### Density of states near the Fermi level, density and formation energy for a set of crystals that contain tantalum

We used VASP with r2SCAN to calculate the density of states near the Fermi level, density and formation energy of 9 crystals that contain tantalum. The table shows the values. The mean atomic mass follows directly from the formula and was not calculated.

```
crystal             mean atomic mass (u)  DOS within 0.2 eV of the Fermi level (states/eV per atom)  density (g/cm³)  formation energy (eV/atom)
Ca2TaFeO6 (P4/mmm)                 41.29                                                      0.121              5.6                       -2.85
Ti3TaC4 (Pm-3m)                    46.57                                                      0.194              7.4                       -1.03
TaNbS5 (I4mm)                      62.02                                                      0.418              3.0                       -0.62
Ta2NbN3 (P-6m2)                    82.80                                                      0.036             12.7                       -1.36
Ta3Si5 (Pmmm)                      85.41                                                      0.333              9.3                       -0.21
TaC (P6_3/mmc)                     96.48                                                      0.399             12.2                       -0.58
Hf3Ta2N5 (C2/m)                    96.74                                                      0.276             14.4                       -1.61
TaSi (Pnma)                       104.52                                                      0.471             11.4                       -0.42
TaWMo (Amm2)                      153.58                                                      0.443             15.5                       -0.12
```

- Crystals with a higher density of states near the Fermi level mostly have a higher formation energy as well.
- The tendency does not hold for TaNbS5 and Ta3Si5. Although the density of states near the Fermi level of TaNbS5 is higher (0.418 states/eV per atom against 0.333 states/eV per atom), its formation energy is lower (-0.62 eV/atom against -0.21 eV/atom).
- The density of states near the Fermi level is highest for TaSi and lowest for Ta2NbN3.